The table below lists the bulk modulus and longitudinal speed of sound of 13 crystals that contain oxygen. All values were calculated with MACE-MPA-0 in MACE.

| crystal | structure | bulk modulus (GPa) | longitudinal speed of sound (km/s) |
|---|---|---|---|
| Sc2AlGaO6 | P-6m2 | 176.30 | 8.311 |
| LuNbO4 | Pmc2_1 | 135.87 | 5.428 |
| RbNbO3 | cubic perovskite | 161.47 | 7.461 |
| LaYTaNbO8 | C2 | 127.98 | 5.634 |
| La3Al2FeO9 | P4/mmm | 186.54 | 7.186 |
| Yb4S3O | Pm-3m | 63.69 | 3.653 |
| ZrHfTiVO8 | Pm | 88.23 | 5.627 |
| MgZn4O5 | R3m | 126.98 | 6.135 |
| Ba2SrZr3O9 | Pmm2 | 145.31 | 6.644 |
| MgCd2Co3O6 | P3m1 | 118.39 | 5.368 |
| RbSn2As3O12 | R-3 | 47.53 | 4.646 |
| La4ZrSi2O12 | R-3 | 166.26 | 6.220 |
| BaPO3 | P2_1/c | 37.03 | 3.839 |

The highest bulk modulus in the table belongs to La3Al2FeO9, at 186.54 GPa. At the other end, BaPO3 has the lowest bulk modulus, at 37.03 GPa. Looking down the table, you will see that a higher longitudinal speed of sound mostly comes with a higher bulk modulus, although not in every case. The trend does not hold for LuNbO4 compared with MgZn4O5. Although LuNbO4 has the higher bulk modulus, 135.87 GPa against 126.98 GPa, its longitudinal speed of sound of 5.428 km/s is lower than the 6.135 km/s of MgZn4O5. Averaged over the 3 crystals that contain lanthanum, the bulk modulus is 160.26 GPa, compared with 110.08 GPa for the rest.